### Crystals that contain magnesium, computed effective electron mass and band gap

The table holds calculated effective electron mass and band gap of 11 crystals that contain magnesium. Method: revPBE. Program: SIESTA. The structures used here come from a relaxation with PBE. That step came first. No calculation is needed for the mean atomic mass. The formula gives it. revPBE usually gives band gaps below the measured values.

```
crystal	structure	electron mass (mₑ)	mean atomic mass (u)	band gap (eV)
Mg2SiGeO6	Cm	0.36	25	3.156
MgSiO3	C2/m	0.38	20	4.309
MgZnSi2O6	R3	0.36	24	4.510
MgGeO3	C2/m	0.30	29	2.405
Mg3ZnSe4	Cmmm	0.25	57	0.716
MgHgC2O6	R-3	0.98	34	2.333
MgZnSn2O6	R3	0.23	42	1.925
MgZnGe2O6	R3	0.27	33	2.840
MgZn5Se3S3	P3m1	0.16	57	1.803
MgCd5Se3S3	P3m1	0.12	77	1.049
MgGeO3	C2/c	0.36	29	2.557
```

Sorted by effective electron mass, the crystals show a mostly falling mean atomic mass. A crystal with a larger effective electron mass usually has a lower mean atomic mass. Compare MgHgC2O6 and Mg2SiGeO6. For MgHgC2O6, the effective electron mass is 0.98 mₑ, for Mg2SiGeO6 it is 0.36 mₑ. So the effective electron mass of MgHgC2O6 is larger. But the mean atomic mass of MgHgC2O6, 34 u, is higher than that of Mg2SiGeO6, 25 u.

Series with one element moving down a group: MgZnSi2O6 0.36 mₑ, MgZnGe2O6 0.27 mₑ, MgZnSn2O6 0.23 mₑ. The effective electron mass falls at each step. The effective electron mass is largest for MgHgC2O6 (0.98 mₑ) and smallest for MgCd5Se3S3 (0.12 mₑ). The mean effective electron mass is 0.18 mₑ for the 3 crystals that contain selenium. It is 0.40 mₑ for the rest.